The table lists the density of states near the Fermi level and work function of 7 films with (110) faces. We calculate all values with revPBE in Quantum ESPRESSO. The crystal structures come from an earlier relaxation with PBEsol.

| crystal | crystal structure | film | DOS within 0.2 eV of the Fermi level (states/eV per atom) | work function (eV) |
|---|---|---|---|---|
| YAuPb(110) | half-Heusler | 7.1 Å | 0.93 | 3.88 |
| CoNiCu(110) | Imm2 | 10.1 Å | 1.07 | 4.84 |
| NiMo(110) | – | 11 Å, Ni at the surface | 1.01 | 4.14 |
| Ni2PtMo3(110) | – | 11 Å, Pt at the surface | 1.05 | 4.58 |
| Cu2TeSe(110) | – | 8 Å, Te at the surface | 1.06 | 4.91 |
| TaNbC2(110) | – | 11 Å, Nb at the surface | 0.35 | 3.44 |
| PdRh(110) | P4/mmm | 11.5 Å | 1.86 | 4.91 |

At 1.86 states/eV per atom, the density of states near the Fermi level of PdRh(110) is the highest density of states near the Fermi level in the table. The lowest density of states near the Fermi level belongs to TaNbC2(110), with 0.35 states/eV per atom. As a rule, the table shows a larger work function for crystals whose density of states near the Fermi level is higher. Compared with Cu2TeSe(110), CoNiCu(110) goes against the trend. It has a higher density of states near the Fermi level, 1.07 states/eV per atom instead of 1.06 states/eV per atom, and still its work function of 4.84 eV is smaller than the 4.91 eV of Cu2TeSe(110).